Computed values of Young's modulus and entropy at 298 K for crystals of space group I4/mmm

The table below lists the Young's modulus and entropy at 298 K of 9 crystals of space group I4/mmm, as I calculated them with PET-OMAD-S in UPET.

```
crystal	Young's modulus (GPa)	entropy at 298 K (J/(K·mol of atoms))
HfTi2N3	383	18
ZrHf2C3	369	20
VSi2	303	19
TaNi3	277	30
VAl3	217	21
BePd2	189	28
LuAu2	111	49
ZrAu2	108	42
TiAl4	99	26
```

Of the crystals listed, LuAu2 has the highest entropy at 298 K (49 J/(K·mol of atoms)) and HfTi2N3 the lowest entropy at 298 K (18 J/(K·mol of atoms)). Where the entropy at 298 K is higher, the Young's modulus tends to be lower. I note TaNi3 and TiAl4 as one departure from the rule. The entropy at 298 K of TaNi3 (30 J/(K·mol of atoms)) is higher than that of TiAl4 (26 J/(K·mol of atoms)), and still its Young's modulus, 277 GPa, is higher than 99 GPa.